## Young's modulus and elastic constant C44 of crystals that contain aluminium

Here are 10 crystals that contain aluminium with their Young's modulus and elastic constant C44. Every value comes from an RPBE calculation in SIESTA 5.4.2.

| crystal | structure | Young's modulus (GPa) | C44 (GPa) |
|---|---|---|---|
| AlCo | CsCl type | 259.8 | 138.58 |
| Al2O3 | R-3c | 360.4 | 135.58 |
| AlIr | CsCl type | 242.9 | 130.61 |
| AlRu | CsCl type | 266.6 | 123.65 |
| ScAlO3 | R3c | 247.1 | 95.50 |
| TiAlRu2 | Heusler | 238.4 | 93.27 |
| ScAl | CsCl type | 101.3 | 84.84 |
| Sc3AlO6 | R3 | 216.0 | 83.30 |
| MgAlHC | P4/mmm | 193.0 | 72.75 |
| Al2PN | P3m1 | 143.1 | 51.43 |

The elastic constant C44 spans from Al2PN, at 51.43 GPa, to AlCo, at 138.58 GPa. Sort by elastic constant C44 and the Young's modulus mostly climbs along, though a few crystals step out of line. Take ScAl and MgAlHC: the elastic constant C44 is higher for ScAl (84.84 GPa against 72.75 GPa), but the Young's modulus is lower (101.3 GPa against 193.0 GPa). The elastic constant C44 barely separates ScAl (84.84 GPa) from Sc3AlO6 (83.30 GPa). The Young's modulus does: 101.3 GPa against 216.0 GPa.